## Results for crystals of the Cu3Au type: formation energy and mean nearest-neighbour distance

The following table holds calculated formation energy and mean nearest-neighbour distance for 12 crystals of the Cu3Au type. The calculations used LDA and were run in GPAW. The mean atomic mass requires no calculation of the crystal. It follows from the formula alone.

```json
[
  {"crystal": "CaBi3", "formation energy (eV/atom)": -0.444, "mean atomic mass (u)": 167, "mean nearest-neighbour distance (Å)": 3.438},
  {"crystal": "TaHg3", "formation energy (eV/atom)": 0.237, "mean atomic mass (u)": 196, "mean nearest-neighbour distance (Å)": 2.990},
  {"crystal": "Cd3Ni", "formation energy (eV/atom)": 0.049, "mean atomic mass (u)": 99, "mean nearest-neighbour distance (Å)": 2.845},
  {"crystal": "Ag3Pd", "formation energy (eV/atom)": -0.048, "mean atomic mass (u)": 108, "mean nearest-neighbour distance (Å)": 2.797},
  {"crystal": "AgPd3", "formation energy (eV/atom)": -0.016, "mean atomic mass (u)": 107, "mean nearest-neighbour distance (Å)": 2.741},
  {"crystal": "CuW3", "formation energy (eV/atom)": 0.277, "mean atomic mass (u)": 154, "mean nearest-neighbour distance (Å)": 2.723},
  {"crystal": "NiW3", "formation energy (eV/atom)": 0.149, "mean atomic mass (u)": 153, "mean nearest-neighbour distance (Å)": 2.708},
  {"crystal": "MnAl3", "formation energy (eV/atom)": -0.092, "mean atomic mass (u)": 34, "mean nearest-neighbour distance (Å)": 2.670},
  {"crystal": "ZrNi3", "formation energy (eV/atom)": -0.488, "mean atomic mass (u)": 67, "mean nearest-neighbour distance (Å)": 2.585},
  {"crystal": "Ni3Sn", "formation energy (eV/atom)": -0.243, "mean atomic mass (u)": 74, "mean nearest-neighbour distance (Å)": 2.569},
  {"crystal": "ScNi3", "formation energy (eV/atom)": -0.447, "mean atomic mass (u)": 55, "mean nearest-neighbour distance (Å)": 2.549},
  {"crystal": "MnNi3", "formation energy (eV/atom)": -0.034, "mean atomic mass (u)": 58, "mean nearest-neighbour distance (Å)": 2.444}
]
```

The mean nearest-neighbour distance and the mean atomic mass mostly rise together: crystals with a larger mean nearest-neighbour distance usually show a higher mean atomic mass. The tendency does not hold for Cd3Ni and CuW3. Although Cd3Ni has a larger mean nearest-neighbour distance (2.845 Å, compared with 2.723 Å), its mean atomic mass is lower: 99 u against 154 u.